Calculated volume per atom and Debye temperature of crystals that contain nitrogen

Each of the 11 crystals that contain nitrogen in the table was calculated with SevenNet-l3i5 in SevenNet, and the rows give the resulting volume per atom and Debye temperature.

| crystal | volume per atom (Å³) | elastic Debye temperature (K) |
|---|---|---|
| Ti3C2N (I4/mmm) | 10.050 | 881.77 |
| TiVCN (P4/mmm) | 9.355 | 818.07 |
| Sc2GaN3 (I4/mmm) | 11.064 | 722.46 |
| Sc2AlGa3N6 (C2/m) | 10.208 | 620.45 |
| TiNb2CN2 (P3m1) | 10.697 | 618.68 |
| Ti2Ta3NbN6 (P-6m2) | 10.510 | 517.46 |
| Y6AlGaN8 (C2/m) | 13.414 | 502.36 |
| ZrHf4CN4 (R3m) | 11.983 | 475.26 |
| HfWMo2N4 (P2/m) | 10.537 | 471.13 |
| Sc6AsN5 (P31m) | 16.009 | 375.74 |
| MgRuN2 (R3m) | 12.698 | 306.40 |

No crystal here exceeds Ti3C2N in Debye temperature, which reaches 881.77 K, and none falls below MgRuN2, which comes to 306.40 K. As a rule, where the Debye temperature is higher, the volume per atom is smaller. Sc2GaN3 and Ti2Ta3NbN6 go against this tendency: Sc2GaN3 has the higher Debye temperature (722.46 K against 517.46 K), yet its volume per atom is larger, 11.064 Å³ against 10.510 Å³. The comparison of Y6AlGaN8 with HfWMo2N4 shows yet another exception of the same kind. With 502.36 K, Y6AlGaN8 has the higher Debye temperature (against 471.13 K for HfWMo2N4), and still its volume per atom, 13.414 Å³, is larger than the 10.537 Å³ obtained for HfWMo2N4.